# Overview of density, c-axis thermal expansion coefficient at 300 K, mean nearest-neighbour distance and minimum optical phonon frequency for crystals of space group P-3m1

You'll find 8 crystals of space group P-3m1 listed below together with their density, c-axis thermal expansion coefficient at 300 K, mean nearest-neighbour distance and minimum optical phonon frequency, each calculated with PET-OMAD-S using UPET 0.3.1.

| crystal | density (g/cm³) | c-axis thermal expansion coefficient at 300 K (×10⁻⁶/K) | mean nearest-neighbour distance (Å) | min. optical phonon at Γ (cm⁻¹) |
|---|---|---|---|---|
| CdPb2SeS2 | 7.6 | 75.8 | 2.86 | 48.6 |
| TiAl | 3.8 | 31.6 | 2.79 | 106.3 |
| Sc2InN3 | 5.9 | 12.7 | 2.25 | 124.6 |
| Al3Ni2 | 4.9 | 9.4 | 2.42 | 199.7 |
| CaAl2Si2 | 2.4 | 7.5 | 2.60 | 120.2 |
| K2PtC2 | 4.2 | -4.1 | 2.09 | 50.9 |
| Rb2PtC2 | 5.1 | -5.0 | 2.15 | 35.3 |
| Cs2PtC2 | 5.7 | -7.8 | 2.21 | 26.4 |

If you compare two crystals, the one with the larger mean nearest-neighbour distance usually has the larger c-axis thermal expansion coefficient at 300 K as well. There are exceptions, such as CaAl2Si2 compared with Sc2InN3. The mean nearest-neighbour distance is larger for CaAl2Si2, at 2.60 Å rather than 2.25 Å, and yet the c-axis thermal expansion coefficient at 300 K is smaller, at 7.5 ×10⁻⁶/K rather than 12.7 ×10⁻⁶/K. The c-axis thermal expansion coefficient at 300 K is largest for CdPb2SeS2, at 75.8 ×10⁻⁶/K, and smallest for Cs2PtC2, at -7.8 ×10⁻⁶/K. In K2PtC2 -4.1 ×10⁻⁶/K, Rb2PtC2 -5.0 ×10⁻⁶/K, Cs2PtC2 -7.8 ×10⁻⁶/K, where only one element moves down its group, the c-axis thermal expansion coefficient at 300 K goes down steadily.